Here are the Fermi velocity and density of states near the Fermi level I calculated for 10 crystals with the Heusler structure, using PBE as implemented in Elk 10.4.9. I should add that the structures used here had already been relaxed with PBEsol. I included the mean atomic mass, though it comes from the formula alone and not from the calculations.

| crystal | mean Fermi velocity (×10⁵ m/s) | DOS within 0.2 eV of the Fermi level (states/eV per atom) | mean atomic mass (u) |
|---|---|---|---|
| AlCo2Ru | 3.2 | 0.71 | 61.5 |
| AlCu2Ru | 3.8 | 0.60 | 63.8 |
| Ni2AgGe | 5.7 | 0.58 | 74.5 |
| AlRuMo2 | 3.4 | 1.25 | 80.0 |
| TiNbMo2 | 5.1 | 1.09 | 83.2 |
| TiTaFe2 | 3.5 | 0.77 | 85.1 |
| LiIn2Pd | 10.6 | 0.26 | 85.8 |
| MgCdAg2 | 13.8 | 0.26 | 88.1 |
| LiCd2Pt | 10.6 | 0.32 | 106.7 |
| TaNbMo2 | 8.1 | 0.59 | 116.4 |

The Fermi velocity tends to move opposite to the density of states near the Fermi level, in the sense that crystals whose density of states near the Fermi level is higher mostly have a lower Fermi velocity. An example that does not follow the pattern is TiNbMo2, whose density of states near the Fermi level of 1.09 states/eV per atom exceeds the 0.71 states/eV per atom of AlCo2Ru, while the Fermi velocity of TiNbMo2 (5.1 ×10⁵ m/s) is higher than that of AlCo2Ru (3.2 ×10⁵ m/s). No crystal in the table has a Fermi velocity above that of MgCdAg2, which is 13.8 ×10⁵ m/s, or below that of AlCo2Ru, which is 3.2 ×10⁵ m/s. With a density of states near the Fermi level of 0.60 states/eV per atom, AlCu2Ru is almost level with TaNbMo2 at 0.59 states/eV per atom, but the Fermi velocity is 3.8 ×10⁵ m/s for AlCu2Ru and 8.1 ×10⁵ m/s for TaNbMo2.